Using VASP with PBE, the net spin moment per atom outside the frozen 4f shells, formation energy and volume per atom were calculated for 8 crystals of space group P2_1/c, and the table below gives the values.

```
crystal      net moment per atom, without frozen 4f (μB)  formation energy (eV/atom)  volume per atom (Å³)
RbPrMnS4                                           0.429                       -1.51                 27.28
PrGa2NiPt                                          0.000                       -0.69                 19.23
Nd2Ni3Si2                                          0.000                       -0.67                 17.97
Sm2Fe2MoGe4                                        0.442                       -0.38                 17.79
Nd2Fe3Si2                                          0.649                       -0.34                 18.63
Pr2Mn3Ge4                                          1.013                       -0.34                 19.22
Tm3Mn3C                                            0.369                        0.03                 19.15
SmTbFe                                             0.000                        0.14                 24.19
```

Averaged over the 3 crystals that contain manganese, the net spin moment per atom outside the frozen 4f shells is 0.604 μB. For the remaining crystals the mean is 0.218 μB. Within this set, the net spin moment per atom outside the frozen 4f shells and the volume per atom do not follow each other in any clear way.